We calculated the formation energy, elastic constant C13 and elastic constant C44 of 18 crystals of three elements with PET-OMat-S in UPET 0.3.1 and list the results below.

```
crystal            formation energy (eV/atom)  C13 (GPa)  C44 (GPa)
CrFe3Si4 (R3)                           -0.44     101.40        116
GdInPb (P6_3/mmc)                       -0.32      22.51         18
Al3Cu2Pt (P4/mmm)                       -0.45     117.76         76
Co8NiMo (P3m1)                           0.08     103.99         80
ZrCo6Si6 (P6/mmm)                       -0.60     110.72        108
Al2CoCu (I4/mmm)                        -0.39     122.09        109
Nb2CuRu (P4mm)                          -0.02     158.40         81
NiAuSn2 (R3)                            -0.19      70.89         32
Si7Ge2Pb (R3m)                           0.16      36.41         30
Al2Ni3P (R-3m)                          -0.48     102.00         44
FeCo2Cu (P4/mmm)                         0.07     153.29        128
Ga7Sb4P3 (R3m)                          -0.19      25.58         29
Fe2Co7Pd (P3m1)                          0.07      73.05         38
Nb2AlC (P6_3/mmc)                       -0.53     122.85        120
CaMgSn2 (P4/mmm)                        -0.41      26.54         17
InCo2Ni (I4/mmm)                         0.15     124.72         66
CoPdSi4 (P4/mmm)                        -0.35     111.43         48
Sc2AlN3 (I4/mmm)                        -1.63     122.97        174
```

Crystals with a higher elastic constant C13 tend to have a higher elastic constant C44 as well. One departure from this trend concerns InCo2Ni and CrFe3Si4. Although the elastic constant C13 of InCo2Ni is higher (124.72 GPa versus 101.40 GPa), its elastic constant C44 is lower (66 GPa versus 116 GPa). CrFe3Si4 and Al2Ni3P have nearly the same elastic constant C13, 101.40 GPa and 102.00 GPa, but clearly different values of elastic constant C44, 116 GPa and 44 GPa.